This entry collects band gap, density and lattice parameter a for 6 crystals of space group R-3. The values come from rev-vdW-DF2 calculations carried out in CP2K. The mean atomic mass given for each crystal follows from its formula alone.

| crystal | band gap (eV) | mean atomic mass (u) | density (g/cm³) | a (Å) |
|---|---|---|---|---|
| Lu4Ti3O12 | 2.656 | 54.5 | 8.159 | 5.3818 |
| CdPSe3 | 1.025 | 76.1 | 5.010 | 6.5934 |
| CaSnO3 | 2.836 | 41.4 | 4.984 | 5.5811 |
| TiGeO3 | 1.446 | 33.7 | 3.928 | 5.0424 |
| MgTiO3 | 3.563 | 24.0 | 3.793 | 5.1137 |
| CaMgC2O6 | 5.008 | 18.4 | 2.805 | 4.8592 |

As a rule, though not always, a higher mean atomic mass comes with a larger lattice parameter a. Lu4Ti3O12 does not follow this pattern: its mean atomic mass is higher than that of CaSnO3 (54.5 u against 41.4 u), yet its lattice parameter a is smaller (5.3818 Å against 5.5811 Å). The lattice parameter a ranges from 4.8592 Å for CaMgC2O6 to 6.5934 Å for CdPSe3.